Band gaps of crystals of space group Cm

This table collects calculated band gaps for 19 crystals of space group Cm, obtained with r2SCAN in the unnamed code. Structure relaxation had been done separately with PBE. The mean atomic mass is not a result of the calculations but follows from the formula.

| crystal | mean atomic mass (u) | band gap (eV) |
|---|---|---|
| MgZn3Cd2Hg2Se8 | 92.39 | 0.860 |
| Zn2CdO3 | 48.53 | 0.621 |
| AlIn3B2P6 | 48.24 | 0.692 |
| Zn6Al3GaO12 | 33.41 | 1.984 |
| CaZn4CdO6 | 42.50 | 1.262 |
| TaW5N6 | 98.68 | 0.000 |
| HfTiO4 | 48.39 | 3.443 |
| Sc2Ta2AgAu | 126.11 | 0.000 |
| ZrWN2O2 | 55.85 | 1.560 |
| CrMo7N8 | 52.23 | 0.000 |
| Ag4GeCS6 | 59.04 | 0.802 |
| Ga6SbAs3P2 | 68.90 | 0.467 |
| GaIn5As6 | 91.11 | 0.000 |
| AlGaO3 | 28.94 | 3.630 |
| In5As2P3 | 81.69 | 0.429 |
| TaMo5N6 | 62.06 | 0.000 |
| LuZrAu2Pt2 | 175.05 | 0.000 |
| Mg7HgSe2S6 | 45.06 | 2.270 |
| Sc2Al3BN6 | 22.14 | 2.989 |

Although AlIn3B2P6 and HfTiO4 are close in mean atomic mass (48.24 u against 48.39 u), their band gaps are 0.692 eV and 3.443 eV. As a tendency, the mean atomic mass and the band gap move in opposite directions. MgZn3Cd2Hg2Se8 and CrMo7N8 are one exception to this tendency: MgZn3Cd2Hg2Se8 has the higher mean atomic mass (92.39 u against 52.23 u), yet its band gap is larger (0.860 eV against 0.000 eV).